### Crystals of space group P3m1 that contain sulfur: calculated lattice parameter a, effective electron mass and effective hole mass

We computed the lattice parameter a, effective electron mass and effective hole mass of 9 crystals of space group P3m1 that contain sulfur with PBE+D3(BJ) in SIESTA. The values are listed below. Unlike the other columns, the mean atomic mass does not come from the calculations but simply from the formula.

| crystal | a (Å) | electron mass (mₑ) | mean atomic mass (u) | hole mass (mₑ) |
|---|---|---|---|---|
| Zn5CdS6 | 3.8360 | 0.2 | 52.64 | 0.607 |
| MgZn2CdS4 | 3.9513 | 0.2 | 49.46 | 0.544 |
| Zn4SeS3 | 3.8451 | 0.2 | 54.58 | 0.411 |
| MgZn3Se2S2 | 3.9746 | 0.2 | 55.31 | 0.362 |
| Zn2SeS | 3.9219 | 0.1 | 60.45 | 0.344 |
| MgZn3Te2S2 | 4.1510 | 0.1 | 67.47 | 0.274 |
| Ga4Te2SeS | 3.9156 | 0.1 | 80.64 | 0.227 |
| ZnHgS2 | 3.9804 | 0.1 | 82.52 | 0.233 |
| In4Se3S | 4.0183 | 0.1 | 91.03 | 0.148 |

Looking down the table, one sees that the mean atomic mass mostly runs opposite to the effective hole mass: crystals with a larger effective hole mass usually have a lower mean atomic mass. The trend does not hold for Zn5CdS6 and MgZn2CdS4. Although Zn5CdS6 has the larger effective hole mass of the two (0.607 mₑ against 0.544 mₑ), its mean atomic mass is higher than that of MgZn2CdS4 (52.64 u against 49.46 u). Of all entries, Zn5CdS6 shows the largest effective hole mass, at 0.607 mₑ, while In4Se3S shows the smallest effective hole mass, at 0.148 mₑ.